### Table of shear modulus and lattice parameter a for crystals of space group Pmmm that contain platinum

Listed below are 12 crystals of space group Pmmm that contain platinum. For each, the shear modulus and lattice parameter a were calculated with MACE-MPA-0, using MACE.

| crystal | shear modulus (GPa) | a (Å) |
|---|---|---|
| Co2PtRuSi8 | 33.3 | 3.81 |
| FePd2Pt3 | 70.6 | 2.78 |
| FeCo2Pt | 73.5 | 2.65 |
| MnCo3Pd2Pt2 | 80.6 | 3.76 |
| Fe3Co4Pt5 | 98.0 | 3.71 |
| Fe3Ni7Pt2 | 101.7 | 3.67 |
| VNiPt | 99.0 | 2.67 |
| TiAlCoPt | 63.0 | 3.46 |
| CoNi2Pt | 89.5 | 2.63 |
| CoNiPdPt | 85.8 | 3.65 |
| Fe2CoNi2Pd2Pt | 86.4 | 3.65 |
| Zn2NiPt | 58.3 | 2.81 |

Knowing the lattice parameter a of a crystal here gives no clear hint about its shear modulus. The lattice parameter a ranges from 2.63 Å for CoNi2Pt to 3.81 Å for Co2PtRuSi8.